**Formation energy, effective electron mass and minimum direct gap across a set of crystals that contain barium**

We start from 9 crystals that contain barium. For each of them the table gives the formation energy, effective electron mass and minimum direct gap, calculated at the PBEsol level with Quantum ESPRESSO.

| crystal | structure | formation energy (eV/atom) | electron mass (mₑ) | minimum direct gap (eV) |
|---|---|---|---|---|
| BaSrHgP2 | Cmc2_1 | −0.902 | 0.15 | 0.40 |
| BaAg2S2 | P-3m1 | −0.908 | 0.15 | 0.85 |
| BaMgZrTiO6 | F-43m | −2.933 | 0.35 | 1.52 |
| Ba3Ti2O7 | Fmm2 | −3.143 | 0.81 | 2.24 |
| BaHgF4 | R-3m | −2.602 | 0.57 | 2.34 |
| BaMgSO | R3m | −1.947 | 0.31 | 2.52 |
| Ba2BeO3 | Cmce | −2.668 | 0.64 | 2.90 |
| BaZrO3 | cubic perovskite | −3.372 | 0.48 | 3.36 |
| BaGa2Si2O8 | P-3 | −2.610 | 0.46 | 4.32 |

Compare the effective electron mass with the formation energy: where the first is larger, the second is usually lower. BaHgF4 and BaMgZrTiO6 go against this. The effective electron mass is larger for BaHgF4 (0.57 mₑ) than for BaMgZrTiO6 (0.35 mₑ), whereas the formation energy of BaHgF4, −2.602 eV/atom, is higher than that of BaMgZrTiO6, −2.933 eV/atom.

If we take only the 6 crystals that contain oxygen, we find a mean formation energy of −2.779 eV/atom, compared with −1.471 eV/atom for all others. The formation energy is highest for BaSrHgP2, at −0.902 eV/atom, and lowest for BaZrO3, at −3.372 eV/atom.